## Calculated band gaps of crystals that contain gallium

The 8 crystals that contain gallium below are listed with their band gaps, computed by r2SCAN in GPAW 26.7.0. Structures: relaxed with PBEsol prior to these calculations. The column of mean atomic mass is obtained directly from the composition.

| crystal | structure | mean atomic mass (u) | band gap (eV) |
|---|---|---|---|
| AlGa3Pb2O8 | P1 | 55.6 | 4.02 |
| ZrGa2PbO6 | R32 | 53.4 | 2.20 |
| Lu2AlGaS5O | Cm | 62.3 | 1.38 |
| GaAlSb2 | P3m1 | 85.1 | 0.56 |
| GaIn2As2P | P3m1 | 80.0 | 0.41 |
| GaInAsP | R3m | 72.6 | 0.33 |
| Ga2InSbAs2 | P3m1 | 87.6 | 0.00 |
| GaInAu2S4 | P222_1 | 88.3 | 0.00 |

The 3 crystals that contain oxygen have a mean band gap of 2.53 eV, the remaining ones 0.26 eV. A higher mean atomic mass mostly goes with a smaller band gap in these crystals. An exception is GaAlSb2: its mean atomic mass is higher than that of GaInAsP (85.1 u against 72.6 u), yet its band gap is larger (0.56 eV against 0.33 eV).